### Computed work function and density of states near the Fermi level of selected films that contain silicon

The following table gives calculated work function and density of states near the Fermi level for 20 films that contain silicon. The calculations used PBE and were carried out with CP2K. All calculations start from structures previously relaxed with PBEsol.

\begin{tabular}{lrrrr}
\hline
crystal & crystal structure & film & work function (eV) & DOS within 0.2 eV of the Fermi level (states/eV per atom) \\
\hline
CoWSi(100) & Pnma & 9.0 Å & 4.822 & 0.93 \\
Ba3Al2Si2(100) & Immm & 10.6 Å & 2.964 & 0.86 \\
TiNiSi(100) & Pnma & 6.1 Å & 4.643 & 0.76 \\
TiSi2(001) & Fddd & 8.5 Å & 3.766 & 0.76 \\
Ti2NiPtSi2(010) & P2\_1/m & 3.7 Å & 4.455 & 0.74 \\
TaSi2(0001) & – & 9 Å, Ta at the surface & 4.311 & 0.74 \\
HfTaSi2(11-20) & R-3m & 5.5 Å & 4.439 & 0.66 \\
TiSiGe(010) & P2\_1/c & 4.9 Å & 3.777 & 0.64 \\
CoNiMoSi3(11-20) & R3m & 7.5 Å & 4.561 & 0.62 \\
HfSi2(001) & Cmcm & 3.6 Å & 4.366 & 0.57 \\
CoSi2(111) & – & 12 Å, Si at the surface & 5.026 & 0.52 \\
Co2NiSi6(100) & I4/mmm & 3.8 Å & 4.773 & 0.52 \\
TiTaAlSi3(110) & – & 8 Å, Al at the surface & 4.429 & 0.50 \\
IrSi(001) & Pnma & 12.5 Å & 4.846 & 0.48 \\
ZrHfSi2(010) & P2\_1/c & 13.8 Å & 2.725 & 0.47 \\
Si2GeC(11-20) & P3m1 & 5.1 Å & 5.056 & 0.45 \\
BaPtSi(001) & P2\_13 & 13.3 Å & 3.002 & 0.43 \\
HfNiSi2(100) & Pmn2\_1 & 7.7 Å & 4.210 & 0.38 \\
PdSi(001) & Pnma & 18.3 Å & 4.508 & 0.33 \\
CoNi2Si6(001) & Immm & 11.4 Å & 4.841 & 0.21 \\
\hline
\end{tabular}

- Values of the work function lie between 2.725 eV, for ZrHfSi2(010), and 5.056 eV, for Si2GeC(11-20).
- The work function does not follow the density of states near the Fermi level in any evident way within this set.
- Separating the 5 crystals that contain cobalt from the others gives mean values of the work function of 4.805 eV and 4.100 eV, respectively.